For 10 crystals that contain selenium, the table gives the minimum direct gaps as calculated with AM05 using ABINIT 10.8.3. The geometries used here had been relaxed with r2SCAN. No calculation is needed for the mean atomic mass, which the formula fixes.

```
crystal    structure  mean atomic mass (u)  minimum direct gap (eV)
Ge3Te2Se       P-3m1                    92                    0.267
GaAgSe2        I-42d                    84                    0.349
Pb3Te2Se       P-3m1                   159                    0.638
Cs2PbSe3        C2/m                   118                    1.060
Zn2CdSeS2      I-4m2                    64                    1.289
Zn7SeS6         Imm2                    52                    1.807
Cs2SnSe3        C2/m                   104                    1.827
MgZn2SeS2      I-4m2                    50                    2.010
Zn2BeSeS2      I-4m2                    47                    2.345
Be2SeS         I-42d                    32                    2.726
```

- Be2SeS has the largest minimum direct gap in the table (2.726 eV). The smallest belongs to Ge3Te2Se (0.267 eV).
- The minimum direct gap mostly falls as the mean atomic mass rises across the table.
- Pb3Te2Se has a higher mean atomic mass than Ge3Te2Se (159 u against 92 u). Its minimum direct gap, at 0.638 eV, is nevertheless larger than the 0.267 eV of Ge3Te2Se.
- Cs2PbSe3 and GaAgSe2 form a further exception: Cs2PbSe3 has the higher mean atomic mass (118 u against 84 u), yet its minimum direct gap is larger than that of GaAgSe2 (1.060 eV against 0.349 eV).
- The 5 crystals that contain sulfur have a mean minimum direct gap of 2.035 eV. The others average 0.828 eV.